## Table of substitution energy, change in volume per atom and distance to the site's neighbours: point defects in crystals that contain bismuth

The table below lists the substitution energy, change in volume per atom and distance to the site's neighbours of 9 point defects in crystals that contain bismuth, which I calculated with PBE+D3(BJ) in VASP.

| crystal | crystal structure | defect | substitution energy (eV) | change in volume (%) | mean distance to neighbours (Å) |
|---|---|---|---|---|---|
| VBiS4 | P-6m2 | Cd-doped, cell of 24 atoms | 0.2 | -5.1 | 2.63 |
| BiSe | P-3m1 | N-doped, cell of 36 atoms | 2.4 | -2.1 | 2.28 |
| BiSb3Te5S | R3m | As-doped, cell of 40 atoms | 0.7 | -1.5 | 2.78 |
| BiSbTe2S | R3m | Cd-doped, cell of 35 atoms | 0.2 | -0.9 | 2.91 |
| BiSbTe3 | R3m | Ge-doped, cell of 35 atoms | 0.3 | -0.7 | 3.06 |
| Bi3Sb3Te5Se4 | Cm | S-doped, cell of 30 atoms | 0.0 | -0.6 | 3.02 |
| BiSbTe2Se | R3m | S-doped, cell of 35 atoms | -0.1 | -0.4 | 2.98 |
| Bi3Se4 | R-3m | Pb-doped, cell of 28 atoms | -0.8 | 0.2 | 3.04 |
| Bi2TeSe | P3m1 | Cl-doped, cell of 36 atoms | -0.4 | 0.8 | 3.00 |

Of all entries, Cl-doped Bi2TeSe comes out with the largest change in volume per atom (0.8 %). The smallest change in volume per atom is that of Cd-doped VBiS4, at -5.1 %. On the whole, the substitution energy is lower where the change in volume per atom is larger. An exception is As-doped BiSb3Te5S: its change in volume per atom is larger than that of Cd-doped VBiS4 (-1.5 % against -5.1 %), yet its substitution energy is higher (0.7 eV against 0.2 eV). Mean change in volume per atom: -2.5 % for the 3 crystals that contain sulfur, -0.5 % for the others. Defect energies are for neutral defects, with atoms exchanged with the pure elements.